Using the unnamed code and PBE, we calculated the Fermi velocity, formation energy and lattice parameter a for 7 crystals of the CsCl type, and the table shows the results. The average atomic mass comes from the chemical formula rather than from the calculations.

```json
[
  {"crystal": "TiCo", "mean Fermi velocity (×10⁵ m/s)": 3.479, "formation energy (eV/atom)": -0.40, "mean atomic mass (u)": 53.4, "a (Å)": 2.99},
  {"crystal": "AgW", "mean Fermi velocity (×10⁵ m/s)": 3.638, "formation energy (eV/atom)": 1.18, "mean atomic mass (u)": 145.9, "a (Å)": 3.22},
  {"crystal": "AgRe", "mean Fermi velocity (×10⁵ m/s)": 4.882, "formation energy (eV/atom)": 1.22, "mean atomic mass (u)": 147.0, "a (Å)": 3.17},
  {"crystal": "ZrOs", "mean Fermi velocity (×10⁵ m/s)": 9.122, "formation energy (eV/atom)": -0.55, "mean atomic mass (u)": 140.7, "a (Å)": 3.28},
  {"crystal": "ZnPb", "mean Fermi velocity (×10⁵ m/s)": 11.987, "formation energy (eV/atom)": 0.17, "mean atomic mass (u)": 136.3, "a (Å)": 3.66},
  {"crystal": "InSn", "mean Fermi velocity (×10⁵ m/s)": 12.629, "formation energy (eV/atom)": 0.05, "mean atomic mass (u)": 116.8, "a (Å)": 3.82},
  {"crystal": "AlSn", "mean Fermi velocity (×10⁵ m/s)": 13.185, "formation energy (eV/atom)": 0.19, "mean atomic mass (u)": 72.8, "a (Å)": 3.57}
]
```

The lattice parameter a generally follows the Fermi velocity. Crystals with a higher Fermi velocity mostly show a larger lattice parameter a, even if not all of them do. Not every crystal fits. AgRe has a Fermi velocity of 4.882 ×10⁵ m/s and AgW one of 3.638 ×10⁵ m/s, so the Fermi velocity of AgRe is higher. Yet the lattice parameter a of AgRe is smaller: 3.17 Å against 3.22 Å. No crystal in the table exceeds the Fermi velocity of AlSn, at 13.185 ×10⁵ m/s, and none falls below that of TiCo, at 3.479 ×10⁵ m/s.